The elastic constant C13, elastic constant C44 and Young's modulus of 20 crystals of four elements were calculated with MACE-MPA-0, using MACE 0.3.16, and are collected in the table.

| crystal | C13 (GPa) | C44 (GPa) | Young's modulus (GPa) |
|---|---|---|---|
| ScCdSbS (R3m) | 27.79 | 11.30 | 22 |
| CaZn2Cd3O6 (P3m1) | 75.29 | 16.56 | 59 |
| Ni5Ru2Si2Ge2 (P3m1) | 103.82 | 23.98 | 109 |
| CaZrMoO6 (P312) | 46.07 | 28.48 | 101 |
| SrNbAsO6 (P312) | 44.89 | 31.74 | 105 |
| YSc2Al2Sb5 (R3m) | 43.75 | 35.29 | 73 |
| BaTiNi2Sb2 (R3m) | 40.08 | 35.80 | 92 |
| LiAlPb2O6 (P-31m) | 64.10 | 50.61 | 159 |
| Na2TaBiO6 (P4/mmm) | 44.09 | 51.19 | 201 |
| LaSc2GaO6 (R3) | 85.06 | 58.91 | 163 |
| LaAl2GaO6 (R3) | 95.95 | 62.32 | 209 |
| Cr3Ga2Fe3C2 (P-4m2) | 82.72 | 68.67 | 218 |
| Ba2CaSn3O9 (P4/mmm) | 76.99 | 72.39 | 203 |
| LuTiTeO6 (P312) | 113.57 | 82.12 | 170 |
| Ba4Hf5PbO15 (P4/mmm) | 91.69 | 86.00 | 236 |
| Co6NiPtSi8 (R3) | 161.77 | 90.74 | 251 |
| BaEuTi2O6 (P4/mmm) | 109.75 | 90.96 | 243 |
| AlB4PN4 (R3m) | 134.98 | 112.42 | 324 |
| MnFe7Ni5Ir (P4mm) | 141.29 | 121.54 | 232 |
| MnNi9PdPt (P4mm) | 155.59 | 121.61 | 236 |

Crystals with a higher Young's modulus mostly have a higher elastic constant C44 as well. Ni5Ru2Si2Ge2 and YSc2Al2Sb5 go against this: Ni5Ru2Si2Ge2 has the higher Young's modulus (109 GPa against 73 GPa), yet its elastic constant C44 is lower (23.98 GPa against 35.29 GPa). Splitting the table, the 3 crystals that contain antimony average 62 GPa in Young's modulus, while the others average 189 GPa.